Calculated densities of states near the Fermi level for crystals that contain carbon

In this example, FLEUR MaX-R8.1 and LDA (VWN) were used to calculate the densities of states near the Fermi level for 12 crystals that contain carbon, and the results are collected in the table below. As a preparation step, all crystal structures were relaxed with LDA. Unlike the other columns, the mean atomic mass comes from the formula alone, not from the calculations.

| crystal | structure | DOS within 0.2 eV of the Fermi level (states/eV per atom) | mean atomic mass (u) |
|---|---|---|---|
| Na2Hg2SeC | P-6m2 | 0.27 | 89.7 |
| ZrWC2 | R-3m | 0.28 | 74.8 |
| NbW2CN2 | P-6m2 | 0.29 | 83.4 |
| Ta4GeC3 | P-43m | 0.36 | 104.1 |
| ReMoC2S2 | P2/m | 0.37 | 61.7 |
| ReMoSe2C2 | P2/m | 0.38 | 77.4 |
| Na2Hg2TeC | P-6m2 | 0.42 | 97.8 |
| ScCd3C | Pm-3m | 0.44 | 78.8 |
| WC | P6_3mc | 0.44 | 97.9 |
| ReMoTe2C2 | P2/m | 0.47 | 93.6 |
| ScHg3C | Pm-3m | 0.56 | 131.7 |
| ScAg3C | Pm-3m | 0.82 | 76.1 |

The highest density of states near the Fermi level belongs to ScAg3C, at 0.82 states/eV per atom. At the other end sits Na2Hg2SeC, whose density of states near the Fermi level of 0.27 states/eV per atom is the lowest in the table. Comparing mean atomic mass and density of states near the Fermi level in this table, no clear relation between the two appears. If we average separately, the 3 crystals that contain scandium reach a mean density of states near the Fermi level of 0.61 states/eV per atom, and the rest reach 0.36 states/eV per atom. Calculations of this kind do not tell us whether all of these crystals can be made, and some of them exist only on paper.